The table lists the densities of states near the Fermi level of 9 crystals with the rock-salt structure, calculated with PBE in FLEUR. A relaxation with r2SCAN preceded these calculations and supplied the crystal structures. Mean atomic masses in the table follow from the formulas and are not outputs of the calculations.

| crystal | DOS within 0.2 eV of the Fermi level (states/eV per atom) | mean atomic mass (u) |
|---|---|---|
| HgTe | 0.61 | 164.09 |
| TlSe | 0.56 | 141.68 |
| CdTe | 0.44 | 120.00 |
| ZnTe | 0.50 | 96.49 |
| SiSn | 0.54 | 73.40 |
| CdO | 0.04 | 64.20 |
| PdO | 0.64 | 61.21 |
| CoO | 2.00 | 37.47 |
| ScN | 0.02 | 29.48 |

Among the crystals listed, CoO has the highest density of states near the Fermi level, at 2.00 states/eV per atom, and ScN the lowest density of states near the Fermi level, at 0.02 states/eV per atom. No consistent trend connects the density of states near the Fermi level with the mean atomic mass in this table. Along the series ZnTe 0.50 states/eV per atom, CdTe 0.44 states/eV per atom, HgTe 0.61 states/eV per atom, in which a single element descends one group, the density of states near the Fermi level changes direction along the way.